**Crystals of space group Amm2: mean nearest-neighbour distance and density**

For 12 crystals of space group Amm2, the mean nearest-neighbour distance and density were calculated with rev-vdW-DF2, using VASP. The values are given in the table below. Unlike the other columns, the mean atomic mass was not calculated but derived from the formula. Whether each of these crystals can actually be made is not established by such calculations. Some are known only on paper.

| crystal | mean nearest-neighbour distance (Å) | density (g/cm³) | mean atomic mass (u) |
|---|---|---|---|
| MgZnTe2 | 2.80 | 5.139 | 86 |
| PbSnS2 | 2.66 | 6.471 | 98 |
| Cr2I3Cl3 | 2.50 | 4.125 | 74 |
| HgAsI2N | 2.30 | 5.641 | 109 |
| WMoS6 | 2.26 | 4.627 | 59 |
| ScB5As6 | 2.05 | 4.717 | 46 |
| InB5As6 | 2.01 | 4.312 | 52 |
| NiHgO4 | 1.97 | 8.085 | 54 |
| AlBP2 | 1.96 | 2.163 | 25 |
| CoCuO4 | 1.89 | 5.660 | 31 |
| MoSiN2F4 | 1.71 | 3.120 | 29 |
| InB5P2N4 | 1.59 | 3.139 | 24 |

For most entries, a larger mean nearest-neighbour distance is accompanied by a higher mean atomic mass. An exception is found in MgZnTe2 and HgAsI2N: MgZnTe2 has the larger mean nearest-neighbour distance of the two (2.80 Å against 2.30 Å), yet its mean atomic mass is lower than that of HgAsI2N (86 u against 109 u). Although the mean nearest-neighbour distance of HgAsI2N (2.30 Å) is close to that of WMoS6 (2.26 Å), their mean atomic mass differs clearly: 109 u against 59 u.